### Results for crystals of space group P-6m2: mean nearest-neighbour distance, density and formation energy

Here we report calculated mean nearest-neighbour distance, density and formation energy for 16 crystals of space group P-6m2. All values come from AM05 calculations run in VASP 6.6.1.

```
crystal      mean nearest-neighbour distance (Å)  density (g/cm³)  formation energy (eV/atom)
PdPt5                                     2.7205             20.1                       0.048
Pt4GePb                                   2.6451             17.8                      -0.038
HfTaGaCo3                                 2.4938             12.8                      -0.414
Cu3Ag3Sn2                                 2.7716              9.7                       0.033
Ni3Cu3Sn2                                 2.5606              9.6                      -0.138
Ni3CuSn2                                  2.5097              9.6                      -0.134
Mn2CoRuGe2                                2.4286              9.2                      -0.162
HfCo6Si2Ge4                               2.3892              9.1                      -0.523
Ge2Pb                                     2.5720              6.7                       0.254
Sr2NiCuSb2                                2.8089              6.0                      -0.641
Sr2NiCuAs2                                2.6546              5.8                      -0.766
CaLiPb                                    3.0086              5.5                      -0.453
Sr2NiCuP2                                 2.5713              5.0                      -0.829
Ti4AlGeC2                                 2.2685              4.9                      -0.818
CaLiSn                                    2.9671              3.7                      -0.552
CaLiGa                                    2.9235              2.8                      -0.228
```

PdPt5 has the highest density in the table, at 20.1 g/cm³, and CaLiGa has the lowest density, at 2.8 g/cm³. Crystals with a higher density tend to have a higher formation energy as well, though not necessarily without exceptions.

Compare HfTaGaCo3 and Ge2Pb. HfTaGaCo3 has the higher density, 12.8 g/cm³ against 6.7 g/cm³, yet the formation energy of HfTaGaCo3, at -0.414 eV/atom, is lower than the 0.254 eV/atom of Ge2Pb. The tendency also fails for Sr2NiCuSb2 compared with CaLiGa. The density of Sr2NiCuSb2 is higher (6.0 g/cm³ against 2.8 g/cm³), and yet its formation energy is lower than that of CaLiGa (-0.641 eV/atom against -0.228 eV/atom). For Sr2NiCuP2 5.0 g/cm³, Sr2NiCuAs2 5.8 g/cm³, Sr2NiCuSb2 6.0 g/cm³, which differ only in one element taken further down the same group, each step brings an increase in the density. Splitting the table, we find a mean density of 4.0 g/cm³ for the 3 crystals that contain calcium and of 9.7 g/cm³ for all others.

Not all of these crystals are necessarily accessible in practice, since calculations of this kind cannot show whether they can be made, and some exist only on paper.